## Calculated mean nearest-neighbour distance, surface energy, density of states near the Fermi level and work function of films with (101) faces

I run PBEsol calculations in Quantum ESPRESSO for 10 films with (101) faces, and the table shows the resulting mean nearest-neighbour distance, surface energy, density of states near the Fermi level and work function.

| crystal | crystal structure | film | mean nearest-neighbour distance (Å) | surface energy (J/m²) | DOS within 0.2 eV of the Fermi level (states/eV per atom) | work function (eV) |
|---|---|---|---|---|---|---|
| NiMo2(101) | I4/mcm | 3.7 Å | 2.3584 | 2.91 | 1.3 | 4.56 |
| Ta2Mo5(101) | I4/mmm | 9.4 Å | 2.6226 | 3.73 | 1.0 | 3.84 |
| Fe2B(101) | I4/mcm | 6.4 Å | 2.0490 | 3.14 | 0.8 | 4.42 |
| Cr2In(101) | I4/mmm | 8.6 Å | 2.3593 | 1.95 | 0.8 | 3.77 |
| RhPb2(101) | I4/mcm | 6.6 Å | 2.7415 | 0.73 | 0.6 | 4.06 |
| TaP4(101) | P4/mmm | 8.1 Å | 2.2470 | 1.01 | 0.6 | 4.68 |
| PtPb4(101) | P4/nbm | 8.9 Å | 2.7955 | 0.55 | 0.5 | 3.87 |
| BaRh2As2(101) | I4/mmm | 11.5 Å | 2.5725 | 0.96 | 0.5 | 4.13 |
| ZrHfN2(101) | I4_1/amd | 8.1 Å | 2.1330 | 2.40 | 0.5 | 2.68 |
| Cd(101) | I4/mmm | 13.9 Å | 2.9762 | 0.73 | 0.4 | 4.31 |

Fe2B(101) has the smallest mean nearest-neighbour distance, 2.0490 Å, and Cd(101) the largest, 2.9762 Å. On the whole, the surface energy falls as the mean nearest-neighbour distance rises: where the mean nearest-neighbour distance is larger, the surface energy tends to be lower. Compare Ta2Mo5(101) with TaP4(101). The mean nearest-neighbour distance is 2.6226 Å for Ta2Mo5(101) and 2.2470 Å for TaP4(101). The surface energy is 3.73 J/m² and 1.01 J/m². So Ta2Mo5(101) has the larger mean nearest-neighbour distance and yet the higher surface energy.